This table reports calculated lattice parameter a, band gap and density for 10 crystals of space group P-4m2 that contain arsenic. The calculations were made with r2SCAN+D3(BJ) in GPAW 26.7.0.

\begin{tabular}{lrrr}
\hline
crystal & a (Å) & band gap (eV) & density (g/cm³) \\
\hline
Ga2AsN & 3.6053 & 0.00 & 5.766 \\
Al6AsP5 & 3.8842 & 1.77 & 2.618 \\
Ga4AsP3 & 3.8940 & 1.76 & 4.449 \\
Ga2AsP & 3.9269 & 1.60 & 4.759 \\
Al2AsP & 3.9304 & 1.58 & 3.093 \\
GaInAs2 & 4.1359 & 0.40 & 5.511 \\
Ga2SbAs & 4.1555 & 0.39 & 5.501 \\
Ga2BiAs & 4.2242 & 0.00 & 6.577 \\
In2AsP & 4.2244 & 0.60 & 5.228 \\
In2BiAs & 4.5112 & 0.00 & 6.547 \\
\hline
\end{tabular}

A higher density usually goes with a smaller band gap in this table. The tendency does not hold for Ga4AsP3 and Al2AsP. The density is 4.449 g/cm³ for Ga4AsP3 and 3.093 g/cm³ for Al2AsP, so it is higher for Ga4AsP3, whereas the band gap of Ga4AsP3 (1.76 eV) is larger than that of Al2AsP (1.58 eV).

Taking the 5 crystals that contain phosphorus as a group, I obtain a mean band gap of 1.46 eV, against 0.16 eV for all other entries. The series Al2AsP 1.58 eV, Ga2AsP 1.60 eV, In2AsP 0.60 eV differs in one element only, taken from successive rows of one group. The band gap rises at some steps and falls at others.